## Crystals of space group C2/m: band gap and formation energy

The table gives calculated band gap and formation energy for 8 crystals of space group C2/m. The calculations were done in GPAW 26.7.0 at the r2SCAN+D3(BJ) level. Only the mean atomic mass is not a calculated result here. It follows from the formula alone.

```
crystal     band gap (eV)  formation energy (eV/atom)  mean atomic mass (u)
InCuI4              0.263                       -0.66                 114.3
Pt2TeSeS2           0.000                       -0.43                 110.1
TiPt3Se8            0.000                       -0.61                 105.4
InCuBr4             0.700                       -0.93                  83.0
Ti2Sn3Se10          0.000                       -0.73                  82.8
ZrSn3Se2S6          0.757                       -0.82                  66.5
InCuCl4             0.905                       -1.10                  53.4
VMoS4               0.000                       -1.06                  45.9
```

Most of the time, the crystals whose mean atomic mass is higher are also the ones whose formation energy is higher. One case that goes against this is InCuI4 compared with Pt2TeSeS2. With a mean atomic mass of 114.3 u against 110.1 u, InCuI4 has the higher mean atomic mass, but its formation energy of -0.66 eV/atom is lower than the -0.43 eV/atom of Pt2TeSeS2. The formation energy rises steadily along InCuCl4 -1.10 eV/atom, InCuBr4 -0.93 eV/atom, InCuI4 -0.66 eV/atom, where one element moves down its group of the periodic table. Pt2TeSeS2 comes out with the highest formation energy in the table, -0.43 eV/atom, while InCuCl4 has the lowest, -1.10 eV/atom.